Calculations with PBEsol, carried out in Quantum ESPRESSO 7.5, provide the density of states near the Fermi level, mean nearest-neighbour distance and formation energy of the 10 crystals of three elements listed below.

| crystal | DOS within 0.2 eV of the Fermi level (states/eV per atom) | mean nearest-neighbour distance (Å) | formation energy (eV/atom) |
|---|---|---|---|
| Li2CdPb (F-43m) | 0.16 | 2.9699 | −0.270 |
| Ta3WN4 (Imm2) | 0.29 | 2.1979 | −1.106 |
| CoSiGe (half-Heusler) | 0.42 | 2.3575 | −0.333 |
| CaMoO3 (Cmcm) | 0.44 | 2.0759 | −2.422 |
| VWN2 (Imm2) | 0.49 | 2.1080 | −0.950 |
| NbVS4 (Cmmm) | 0.65 | 2.3305 | −0.902 |
| TiTaN2 (P3m1) | 0.70 | 1.9622 | −1.178 |
| Co2NiCu2 (Immm) | 0.93 | 2.4464 | 0.096 |
| GaFe3N (Pm-3m) | 1.08 | 1.9890 | −0.271 |
| NiCuIr2 (I4/mmm) | 1.35 | 2.5859 | 0.167 |

In general, crystals with a higher formation energy also have a larger mean nearest-neighbour distance, although the relation is not strict. This does not hold for GaFe3N and Ta3WN4. The formation energy is −0.271 eV/atom for GaFe3N and −1.106 eV/atom for Ta3WN4, whereas the mean nearest-neighbour distance is 1.9890 Å for GaFe3N and 2.1979 Å for Ta3WN4, so that the mean nearest-neighbour distance of GaFe3N is smaller. Li2CdPb and GaFe3N have almost equal formation energies, −0.270 eV/atom and −0.271 eV/atom. Their mean nearest-neighbour distances, however, are clearly different: 2.9699 Å and 1.9890 Å.